Calculated density of states near the Fermi level, maximum atomic spin moment and volume per atom for crystals that contain rhodium

Below are calculated values of the density of states near the Fermi level, maximum atomic spin moment and volume per atom for 19 crystals that contain rhodium, obtained with PBE in Quantum ESPRESSO.

```
crystal     structure  DOS within 0.2 eV of the Fermi level (states/eV per atom)  max. spin moment of an atom (μB)  volume per atom (Å³)
Co2NiRh          Pmm2                                                      0.983                              1.93                11.901
Co2NiRh          P3m1                                                      1.076                              1.87                11.934
Co3Rh            R-3m                                                      1.165                              1.89                11.962
FeNi2Rh          Pmm2                                                      0.869                              3.02                12.117
NiCuRh           I4mm                                                      1.256                              0.68                12.491
CoRh            P-3m1                                                      1.327                              1.89                12.731
Fe5CoRh4         P4/m                                                      0.901                              3.21                13.192
Al4CoRhIr2     P4/mmm                                                      0.248                              0.59                13.216
Fe5NiRh4         P4/m                                                      1.121                              3.22                13.223
Fe5CuRh4         P4/m                                                      0.938                              3.22                13.332
Co2AgRh          P3m1                                                      0.789                              1.91                13.576
Fe5Rh4Ir         P4/m                                                      0.967                              3.26                13.645
CuRh2          I4/mcm                                                      1.377                              0.81                13.883
MnRh        CsCl type                                                      0.797                              3.47                13.945
FePdRh2          P4mm                                                      1.412                              2.97                13.996
NiPt2Rh          P3m1                                                      1.660                              0.97                14.339
MnRh2Sn       Heusler                                                      0.475                              3.83                15.572
MnCd2Rh       Heusler                                                      0.651                              3.78                17.122
Sr2RhS2O2        Imm2                                                      0.450                              0.39                18.691
```

We see no clear connection between the density of states near the Fermi level and the maximum atomic spin moment among these crystals. Of all the crystals listed, MnRh2Sn has the largest maximum atomic spin moment (3.83 μB) and Sr2RhS2O2 the smallest (0.39 μB).